Point defects in crystals that contain germanium: computed defect formation energy and density of states near the Fermi level

The table below lists defect formation energy and density of states near the Fermi level for 11 point defects in crystals that contain germanium, all calculated with PBE in GPAW.

| crystal | crystal structure | defect | defect formation energy (eV) | DOS within 0.4 eV of the Fermi level (states/eV per atom) |
|---|---|---|---|---|
| MoSiGe | I4mm | Si vacancy, cell of 26 atoms | 2.2 | 0.41 |
| Pd6Si2Ge | P-6 | Si vacancy (site 2 of 2), cell of 26 atoms | 2.5 | 0.36 |
| W2MoSi4Ge2 | Imm2 | W vacancy, cell of 26 atoms | 2.6 | 0.18 |
| GeSb2Te3Se | R3m | Te-on-Sb antisite (site 2 of 2), cell of 28 atoms | 0.1 | 0.38 |
| Ge5C | P-62m | C-on-Ge antisite (next to 1 C), cell of 36 atoms | 2.8 | 0.11 |
| Si8GeC3 | Cm | Si vacancy (site 4 of 8), cell of 35 atoms | 0.0 | 0.15 |
| NiPd2IrGe2 | P-4m2 | Ir-on-Ni antisite, cell of 24 atoms | 1.1 | 0.47 |
| PdPtGe2 | Pmn2_1 | Pd vacancy, cell of 31 atoms | 1.3 | 0.32 |
| WMoSi2Ge2 | Cm | Ge-on-Si antisite (next to 5 Ge, 2 Mo and 3 W), cell of 36 atoms | 0.5 | 0.20 |
| GeSn | zinc blende | Sn-on-Ge antisite, cell of 32 atoms | 0.1 | 0.07 |
| SnGeSiC | P3m1 | Ge-on-Si antisite, cell of 36 atoms | 0.4 | 0.09 |

For density of states near the Fermi level, the range runs from 0.07 states/eV per atom for the Sn-on-Ge antisite in GeSn up to 0.47 states/eV per atom for the Ir-on-Ni antisite in NiPd2IrGe2. There is no obvious pattern connecting defect formation energy with density of states near the Fermi level in the table. Averaged over the 3 crystals that contain palladium, the density of states near the Fermi level is 0.38 states/eV per atom. The others average 0.20 states/eV per atom.